The table lists minimum direct gaps for 16 crystals that contain sulfur, calculated with WC in PySCF 2.15.1. Atomic positions and cells were first relaxed with PBEsol. Unlike the other columns, mean atomic mass needs no calculation beyond the formula.

| crystal | structure | mean atomic mass (u) | minimum direct gap (eV) |
|---|---|---|---|
| Pb3TeSeS | P3m1 | 143 | 0.2 |
| Ge3TeSeS | Cm | 76 | 0.3 |
| Cd2SeS | P3m1 | 84 | 0.5 |
| Cd2SeS | P-4m2 | 84 | 0.6 |
| Tl3AsS3 | R3m | 112 | 0.6 |
| CdS | wurtzite | 72 | 1.0 |
| Lu8Te3SO8 | P4/mmm | 97 | 1.1 |
| Zn2SeS | P3m1 | 60 | 1.3 |
| BaS3 | P-42_1m | 58 | 1.3 |
| CdZnS2 | P-4m2 | 60 | 1.3 |
| In4SeS3 | Pm | 79 | 1.3 |
| Cs2HfS3 | P2_1/m | 90 | 1.4 |
| La8Te3SO8 | P4/mmm | 83 | 1.9 |
| K2S | antifluorite | 37 | 2.8 |
| MgS | rock salt | 28 | 3.6 |
| BaSO3 | P2_1/m | 43 | 4.2 |

The largest minimum direct gap belongs to BaSO3 (4.2 eV), the smallest to Pb3TeSeS (0.2 eV). The minimum direct gap and the mean atomic mass tend to move in opposite directions: a larger minimum direct gap mostly comes with a lower mean atomic mass.

The trend fails for Cs2HfS3 against CdS. Minimum direct gap: 1.4 eV and 1.0 eV. Mean atomic mass: 90 u and 72 u. So Cs2HfS3 has the larger minimum direct gap, yet its mean atomic mass is higher. 6 crystals here contain selenium. Their minimum direct gap averages 0.7 eV, against 1.9 eV for the others.